Below are 15 point defects in crystals that contain sulfur. For each, the distance to the site's neighbours and change in volume per atom were calculated with PBEsol, using the unnamed code.

| crystal | crystal structure | defect | mean distance to neighbours (Å) | change in volume (%) |
|---|---|---|---|---|
| Mg2CdSeS2 | Cmc2_1 | Be-doped, cell of 36 atoms | 2.1901 | -2.458 |
| CoNi2S4 | spinel | Al-doped, cell of 28 atoms | 2.2439 | 3.182 |
| Ge3TeSeS | P3m1 | Cu-doped, cell of 24 atoms | 2.2779 | -1.493 |
| InPS4 | C2 | 12.5% As, +0.75% biaxial strain in the (100) plane | 2.3033 | 0.433 |
| In2FeS4 | spinel | Cl-doped, cell of 28 atoms | 2.3294 | 0.691 |
| CdZnS2 | R3m | Al-doped, cell of 32 atoms | 2.3298 | 1.392 |
| NaY2CuS4 | Cmcm | 6.25% As | 2.3991 | 0.888 |
| FeAsS | P2_1/c | 8.33% Sn | 2.4900 | 1.487 |
| BaZnSO | Cmcm | La-doped, cell of 32 atoms | 2.5190 | -1.467 |
| Zn2CdHgSe2S2 | Pm | In-doped, cell of 32 atoms | 2.5799 | 0.876 |
| LiScS2 | R-3m | P-doped, cell of 52 atoms | 2.5872 | 0.066 |
| Ag2GeTeS2 | Imm2 | 10% Cd | 2.6122 | 1.049 |
| AlAgS2 | P3m1 | Pb-doped, cell of 36 atoms | 2.7245 | 3.273 |
| Cd3SeS2 | Cm | Te-doped, cell of 36 atoms | 2.7552 | 1.121 |
| Pb2SeS | R-3m | Sb-doped, cell of 28 atoms | 2.8502 | -0.812 |

Among these crystals, the distance to the site's neighbours of Sb-doped Pb2SeS is largest, namely 2.8502 Å. That of Be-doped Mg2CdSeS2 is smallest, namely 2.1901 Å. For these crystals, the change in volume per atom and the distance to the site's neighbours appear to be unrelated.